### The outward shift of the neighbours, defect formation energy and maximum shift of a host atom of zinc vacancies

Below are calculated values for 13 zinc vacancies. The table gives the outward shift of the neighbours, defect formation energy and maximum shift of a host atom, computed with SevenNet-l3i5 in SevenNet.

| crystal | crystal structure | defect | mean outward shift of neighbours (Å) | defect formation energy (eV) | max. shift of a host atom (Å) |
|---|---|---|---|---|---|
| CaZnF4 | I4_1/a | Zn vacancy, cell of 23 atoms | 0.473 | 8.36 | 0.813 |
| MgZn5O6 | R3 | Zn vacancy (site 3 of 3), cell of 23 atoms | 0.383 | 5.32 | 0.615 |
| Zn2Cd4PdPt | Pmm2 | Zn vacancy (next to 8 Cd, 2 Pd and 2 Zn), cell of 31 atoms | -0.045 | 0.05 | 0.435 |
| ZnSiO3 | C2/m | Zn vacancy, cell of 29 atoms | 0.104 | 4.10 | 0.327 |
| MgZn2CdO4 | P3m1 | Zn vacancy (site 1 of 2), cell of 31 atoms | 0.208 | 5.36 | 0.258 |
| Zn5CdO6 | Pmm2 | Zn vacancy (site 2 of 3), cell of 23 atoms | 0.204 | 5.31 | 0.244 |
| ZnSiP2 | I-42d | Zn vacancy, cell of 31 atoms | -0.191 | 1.67 | 0.199 |
| ZnSnO3 | R-3 | Zn vacancy, cell of 39 atoms | 0.124 | 5.13 | 0.170 |
| Mg2ZnCdO4 | P4mm | Zn vacancy, cell of 31 atoms | 0.146 | 3.15 | 0.156 |
| Zn3Cd2SeS4 | R3m | Zn vacancy (next to 4 S), cell of 39 atoms | -0.023 | 3.47 | 0.130 |
| ZnS | P6_3mc | Zn vacancy (site 1 of 2), cell of 31 atoms | -0.105 | 3.79 | 0.128 |
| Zn2Cd3S5 | Cm | Zn vacancy (site 2 of 2), cell of 29 atoms | -0.032 | 3.51 | 0.126 |
| ZnAl2O4 | spinel | Zn vacancy, cell of 27 atoms | 0.088 | 6.07 | 0.091 |

In general, a higher defect formation energy goes with a larger outward shift of the neighbours. An exception to the trend: the Zn vacancy in ZnS has a higher defect formation energy than the Zn vacancy in Mg2ZnCdO4 (3.79 eV against 3.15 eV), but a smaller outward shift of the neighbours (-0.105 Å against 0.146 Å). The Zn vacancy in ZnAl2O4 and the Zn vacancy in Zn5CdO6 also break the trend. The Zn vacancy in ZnAl2O4 has the higher defect formation energy (6.07 eV against 5.31 eV), but its outward shift of the neighbours is smaller (0.088 Å against 0.204 Å). The mean outward shift of the neighbours is -0.053 Å for the 3 crystals that contain sulfur, and 0.149 Å for the others. The defect energies are for neutral defects. Atoms are exchanged with the pure elements.